The table lists 10 crystals of space group P4/mmm with their density, maximum zone-centre phonon frequency without LO shift, minimum optical phonon frequency and volume per atom, all calculated with SevenNet-0+D3(BJ) in SevenNet.

\begin{tabular}{lrrrr}
\hline
crystal & density (g/cm³) & max. phonon at Γ, no LO shift (cm⁻¹) & min. optical phonon at Γ (cm⁻¹) & volume per atom (Å³) \\
\hline
SrHf2PbO6 & 8.842 & 778.79 & -95.39 & 14.0 \\
CaHf2PbO6 & 8.391 & 842.90 & -194.63 & 13.9 \\
ScNbPb2O6 & 7.878 & 734.80 & -192.87 & 13.7 \\
LiTi2BiO6 & 5.865 & 778.56 & -262.51 & 11.5 \\
Ca2HfSnO6 & 5.863 & 821.73 & -126.59 & 13.4 \\
LiZr2BiO6 & 5.852 & 770.07 & -247.63 & 14.0 \\
BaSc2ZrO6 & 5.298 & 830.00 & -299.52 & 13.0 \\
SrSc2ZrO6 & 4.773 & 816.31 & -296.92 & 12.7 \\
CaSc2ZrO6 & 4.215 & 810.20 & -292.66 & 12.5 \\
MgSc2ZrO6 & 4.027 & 803.36 & -277.50 & 12.4 \\
\hline
\end{tabular}

No crystal here has a density above that of SrHf2PbO6, which is 8.842 g/cm³, and none has one below that of MgSc2ZrO6, which is 4.027 g/cm³. In most cases a crystal whose minimum optical phonon frequency is higher than another's also has a density that is higher. MgSc2ZrO6 and BaSc2ZrO6 go the other way. Although the minimum optical phonon frequency of MgSc2ZrO6 is higher (-277.50 cm⁻¹ versus -299.52 cm⁻¹), its density of 4.027 g/cm³ is lower than the 5.298 g/cm³ found for BaSc2ZrO6. Averaged over the 3 crystals that contain lead, the density is 8.370 g/cm³. Over the rest it is 5.128 g/cm³.

Negative entries in the phonon table are the usual way of writing imaginary frequencies. An imaginary frequency means the structure, as given, is not stable.